Density and lattice parameter a, computed for crystals of space group P4/nmm that contain fluorine

Calculations with PET-OMat-S+D3(BJ) in UPET gave the density and lattice parameter a of 9 crystals of space group P4/nmm that contain fluorine shown in the table. Mean atomic mass is derived from the formula, not from the calculations.

```
crystal  mean atomic mass (u)  density (g/cm³)  a (Å)
CaClF                   31.51              3.1  3.886
CaBiS2F                 66.44              5.2  3.919
LaOF                    57.97              6.1  3.986
LaSF                    63.32              5.6  4.014
BaClF                   63.93              4.5  4.405
BaSnF4                  55.34              5.3  4.413
BaBrF                   78.74              5.1  4.517
BaCdSbF                 97.62              6.4  4.611
BaIF                    94.41              5.4  4.654
```

A higher mean atomic mass mostly goes with a larger lattice parameter a. The tendency does not hold for CaBiS2F compared with BaSnF4. Although CaBiS2F has the higher mean atomic mass (66.44 u, against 55.34 u for BaSnF4), its lattice parameter a of 3.919 Å is smaller than the 4.413 Å of BaSnF4. Mean lattice parameter a: 4.520 Å for the 5 crystals that contain barium, 3.951 Å for the rest. Among the crystals listed, lattice parameter a is largest for BaIF and smallest for CaClF, with 4.654 Å and 3.886 Å respectively.